This table holds calculated maximum gap near the Fermi level and substitution energy of 8 point defects in crystals that contain oxygen. Method: PBE, program: GPAW 26.7.0.

```
crystal	crystal structure	defect	max. gap near the Fermi level (eV)	substitution energy (eV)
ScBiTeO2	I4mm	Cd-doped, cell of 25 atoms	0.6	0.11
Ba2TiSnO6	Pmm2	N-doped, cell of 40 atoms	0.8	5.15
Na3CuO2	R-3c	Zn-doped, cell of 24 atoms	1.1	0.71
ZnSnO3	R3c	In-doped, cell of 40 atoms	1.1	2.02
Y2O3	Ia-3	Ti-doped, cell of 40 atoms	3.4	2.62
La2O3	P-3m1	Y-doped, cell of 30 atoms	3.9	-0.15
Sr2ZrHfO6	I4/m	La-doped, cell of 40 atoms	3.9	0.66
MgAl2O4	spinel	Na-doped, cell of 28 atoms	4.6	4.73
```

Of all crystals here, N-doped Ba2TiSnO6 has the highest substitution energy and Y-doped La2O3 the lowest. The substitution energy does not follow the maximum gap near the Fermi level in any clear way here. The defects are neutral. Their energies refer to atoms exchanged with the pure elements.